Crystals that contain germanium: volume per atom and minimum direct gap

We calculated the volume per atom and minimum direct gap of 9 crystals that contain germanium with HSE06. The calculations were run in the unnamed code. The results are in the table. The column with the mean atomic mass needs no calculation. The formula is enough to find it.

```
crystal,volume per atom (Å³),mean atomic mass (u),minimum direct gap (eV)
ZnGeSe3 (R-3),24.13,75.0,0.81
MgAg2GeTe4 (I-42m),32.12,102.9,0.82
ZnCu2GeSe4 (I-42m),22.11,72.6,0.88
Ag2GeTeS2 (Imm2),25.56,80.0,1.00
Cu2GeSe2S (Cmc2_1),20.73,65.0,1.12
GeC (Iba2),11.36,42.3,1.51
MgAg2GeSe4 (I-4),26.07,78.6,1.60
TiGeN2O (Cc),15.34,32.9,4.08
Ti2SiGeO8 (I-4m2),9.98,27.0,4.46
```

The volume per atom and the mean atomic mass tend to rise together. A crystal with a larger volume per atom usually has a higher mean atomic mass too. The trend does not hold for MgAg2GeSe4 and Ag2GeTeS2. MgAg2GeSe4 has a volume per atom of 26.07 Å³ and Ag2GeTeS2 one of 25.56 Å³. Still, the mean atomic mass of MgAg2GeSe4 is lower: 78.6 u against 80.0 u. 3 crystals in the table contain silver. Their mean volume per atom is 27.92 Å³. The other crystals have a mean volume per atom of 17.27 Å³. The volume per atom is largest for MgAg2GeTe4, at 32.12 Å³. It is smallest for Ti2SiGeO8, at 9.98 Å³.